For 6 films with (0001) faces that contain iridium, we calculate the work function, mean nearest-neighbour distance, maximum atomic spin moment and density of states near the Fermi level with PBE, running the calculations in VASP, and collect the results in the table below.

| crystal | crystal structure | film | work function (eV) | mean nearest-neighbour distance (Å) | max. spin moment of an atom (μB) | DOS within 0.2 eV of the Fermi level (states/eV per atom) |
|---|---|---|---|---|---|---|
| NiPdIr(0001) | – | 13 Å, Pd at the surface | 5.1 | 2.591 | 0.452 | 1.48 |
| NiIr2(0001) | – | 13 Å, Ir at the surface | 5.5 | 2.577 | 0.468 | 1.46 |
| NiRhIr(0001) | – | 13 Å, Rh at the surface | 5.2 | 2.572 | 0.633 | 1.45 |
| Co3Ir(0001) | P6_3/mmc | 8.2 Å | 5.1 | 2.484 | 1.722 | 1.34 |
| Co5Ir2(0001) | – | 14 Å, Ir at the surface | 5.4 | 2.477 | 1.729 | 1.03 |
| Co2Ir(0001) | – | 12 Å, Ir at the surface | 5.4 | 2.472 | 1.724 | 1.02 |

Sorting by mean nearest-neighbour distance and sorting by density of states near the Fermi level give one and the same order here. NiPdIr(0001) has the largest mean nearest-neighbour distance in the table, 2.591 Å, while Co2Ir(0001) has the smallest, 2.472 Å.